Calculated minimum direct gaps of crystals that contain gallium

Below are 10 crystals that contain gallium with their minimum direct gaps, calculated with DD-RSH-CAM using VASP. The crystal structures were relaxed beforehand with r2SCAN. Unlike the other columns, the mean atomic mass needs no calculation. The formula gives it.

| crystal | minimum direct gap (eV) | mean atomic mass (u) |
|---|---|---|
| AlGaO3 (R3c) | 7.573 | 29 |
| Ga2O3 (C2/m) | 5.960 | 37 |
| GaAl3N4 (P-43m) | 5.408 | 26 |
| Ga2S3 (Cc) | 3.537 | 47 |
| Sc3GaN4 (R-3m) | 2.931 | 33 |
| Al2GaAsP2 (Imm2) | 2.456 | 43 |
| AlGa3P4 (Amm2) | 2.350 | 45 |
| AgGaS2 (R3m) | 2.150 | 60 |
| Ga3AlAs4 (Amm2) | 1.655 | 67 |
| AlGa3Sb4 (Amm2) | 0.843 | 90 |

As a rule, a larger minimum direct gap comes with a lower mean atomic mass here, with some exceptions. Ga2S3 and Al2GaAsP2 are an exception. Ga2S3 has a larger minimum direct gap than Al2GaAsP2 (3.537 eV and 2.456 eV), but a higher mean atomic mass (47 u and 43 u).